Cohesive energies for a set of crystals that contain nitrogen

The table below lists the cohesive energies of 6 crystals that contain nitrogen, calculated with PBEsol in VASP. Geometries were taken from a previous relaxation with r2SCAN+rVV10. The mean atomic mass in the table is not a result of the calculations but follows directly from the formula.

```
crystal    structure  mean atomic mass (u)  cohesive energy (eV/atom)
B3PN2           Cmcm                 15.24                       6.40
BN              Fmm2                 12.41                       7.37
BN          P6_3/mmc                 12.41                       7.37
BN             P-6m2                 12.41                       7.37
BN          wurtzite                 12.41                       7.38
BN       zinc blende                 12.41                       7.40
```

The lowest cohesive energy is obtained for B3PN2 (6.40 eV/atom) and the highest cohesive energy for BN (zinc blende) (7.40 eV/atom). Cohesive energy and mean atomic mass run roughly against each other: the crystals with a higher cohesive energy mostly have a lower mean atomic mass.